## Fermi velocity and density of crystals with the rock-salt structure that contain carbon

CP2K 2026.2 was used with PBEsol for all entries. The table holds Fermi velocity and density. It covers 7 crystals with the rock-salt structure that contain carbon.

\begin{tabular}{lrr}
\hline
crystal & mean Fermi velocity (×10⁵ m/s) & density (g/cm³) \\
\hline
SiC & 5.172 & 4.00 \\
VC & 4.790 & 5.94 \\
GeC & 6.980 & 6.62 \\
ZrC & 5.640 & 6.65 \\
InC & 8.074 & 7.65 \\
NbC & 8.322 & 7.91 \\
TaC & 9.815 & 14.71 \\
\hline
\end{tabular}

TaC has the highest density in the table, at 14.71 g/cm³. SiC has the lowest, at 4.00 g/cm³. There is a trend here. Where the Fermi velocity is higher, the density is mostly higher as well. Not every pair fits. SiC has the higher Fermi velocity, 5.172 ×10⁵ m/s compared with 4.790 ×10⁵ m/s for VC. Its density, 4.00 g/cm³, is lower than the 5.94 g/cm³ of VC. Consider VC 5.94 g/cm³, NbC 7.91 g/cm³, TaC 14.71 g/cm³. One element is replaced by the next in its group. The density goes up each time.